# Data on point defects in crystals that contain arsenic: defect formation energy, maximum shift of a host atom and outward shift of the neighbours

Listed here are 16 point defects in crystals that contain arsenic with their defect formation energy, maximum shift of a host atom and outward shift of the neighbours. All values were calculated with LDA in GPAW.

| crystal | crystal structure | defect | defect formation energy (eV) | max. shift of a host atom (Å) | mean outward shift of neighbours (Å) |
|---|---|---|---|---|---|
| AlAs | wurtzite | Al vacancy, cell of 47 atoms | 3.3 | 0.31 | −0.3 |
| Si3As4 | P-43m | As-on-Si antisite, cell of 28 atoms | 0.7 | 0.14 | 0.1 |
| GaAs | zinc blende | As vacancy, cell of 31 atoms | 3.4 | 0.27 | −0.3 |
| Al2Ga4As3P3 | P3m1 | P-on-Al antisite (next to 4 P), cell of 36 atoms | 2.8 | 0.11 | 0.0 |
| AlBAs2 | R3m | As-on-Al antisite, cell of 28 atoms | 2.1 | 0.23 | 0.1 |
| GaBSbAs | R3m | As-on-Sb antisite, cell of 28 atoms | 0.0 | 0.13 | −0.1 |
| InAs | zinc blende | As-on-In antisite, cell of 32 atoms | 1.3 | 0.01 | 0.0 |
| ZnSiAsP | R3m | As-on-P antisite, cell of 28 atoms | 0.4 | 0.08 | 0.1 |
| Al6As5P | Cm | As vacancy (site 1 of 5), cell of 23 atoms | 3.8 | 0.45 | −0.2 |
| As2Se3 | – | As vacancy (3-fold site), sheet, cell of 29 atoms | 1.8 | 0.39 | 0.2 |
| GaIn3As4 | P-43m | In vacancy, cell of 31 atoms | 3.3 | 0.40 | −0.4 |
| Ga5In3As8 | Amm2 | In-on-As antisite (site 1 of 5), cell of 32 atoms | 2.0 | 0.16 | 0.1 |
| Al2GaAs3 | P3m1 | As vacancy (next to 4 Al), cell of 23 atoms | 3.8 | 0.48 | −0.2 |
| AlGa4As5 | Cm | As vacancy (site 5 of 5), cell of 29 atoms | 3.5 | 0.54 | −0.3 |
| GaB5As6 | Pmm2 | B vacancy (site 3 of 3), cell of 23 atoms | 2.0 | 0.07 | 0.0 |
| Ga3InAs4 | P-4m2 | Ga vacancy (site 2 of 2), cell of 31 atoms | 3.2 | 0.30 | −0.3 |

Among these crystals, the largest maximum shift of a host atom belongs to the As vacancy in AlGa4As5, at 0.54 Å, and the smallest to the As-on-In antisite in InAs, at 0.01 Å. Where the defect formation energy is higher, the maximum shift of a host atom is in most cases larger too. For the P-on-Al antisite in Al2Ga4As3P3 and the As vacancy in As2Se3, the tendency is reversed. Although the P-on-Al antisite in Al2Ga4As3P3 has the higher defect formation energy (2.8 eV against 1.8 eV), its maximum shift of a host atom of 0.11 Å is smaller than that of the As vacancy in As2Se3, 0.39 Å. The 6 crystals that contain aluminium have a mean maximum shift of a host atom of 0.35 Å, while the others average 0.20 Å.

All defects here carry no charge. Their energies refer to atoms exchanged with the pure elements.